The density and mean nearest-neighbour distance shown for these 15 crystals that contain bismuth are calculated values, obtained with r2SCAN in VASP 6.6.1. One column stands apart: the mean atomic mass follows from the composition, not from the calculations.

| crystal | structure | density (g/cm³) | mean atomic mass (u) | mean nearest-neighbour distance (Å) |
|---|---|---|---|---|
| AgBiTe2 | P4/mmm | 7.947 | 143.01 | 3.10 |
| InAgBi | Imm2 | 9.517 | 143.89 | 3.12 |
| ZnBi2 | I4/mmm | 9.614 | 161.11 | 3.03 |
| NaSnBi2 | P4/mmm | 8.043 | 139.91 | 3.42 |
| LiAgBi2I8 | C2/m | 5.395 | 129.00 | 3.05 |
| K3Au3Bi2 | P-6m2 | 7.771 | 140.77 | 3.04 |
| NaBiO3 | R3c | 7.036 | 55.99 | 2.13 |
| Ba2TaBiO6 | P2_1/c | 8.024 | 76.06 | 2.19 |
| GaCu2BiO4 | P-3m1 | 7.086 | 58.72 | 1.93 |
| NaZnBi | P4/nmm | 6.411 | 99.12 | 3.00 |
| ZnCu6Bi | Pmm2 | 9.802 | 81.95 | 2.54 |
| LiBi | P4/mmm | 7.583 | 107.96 | 3.17 |
| Ca3Ag3BiP2 | P-6 | 5.970 | 79.42 | 2.83 |
| InBiSb | P6_3/mmc | 8.319 | 148.52 | 3.19 |
| Bi5Sb3 | R3m | 8.380 | 176.27 | 3.01 |

Crystals with a higher mean atomic mass tend to have a larger mean nearest-neighbour distance as well. Bi5Sb3 and NaSnBi2 do not fit the pattern. The mean atomic mass of Bi5Sb3, 176.27 u, is higher than that of NaSnBi2, 139.91 u, but its mean nearest-neighbour distance is smaller: 3.01 Å versus 3.42 Å. ZnBi2 and LiBi likewise do not follow the rule. The mean atomic mass of ZnBi2 is 161.11 u and thus higher than that of LiBi at 107.96 u, whereas the mean nearest-neighbour distance of ZnBi2, 3.03 Å, is smaller than that of LiBi, 3.17 Å.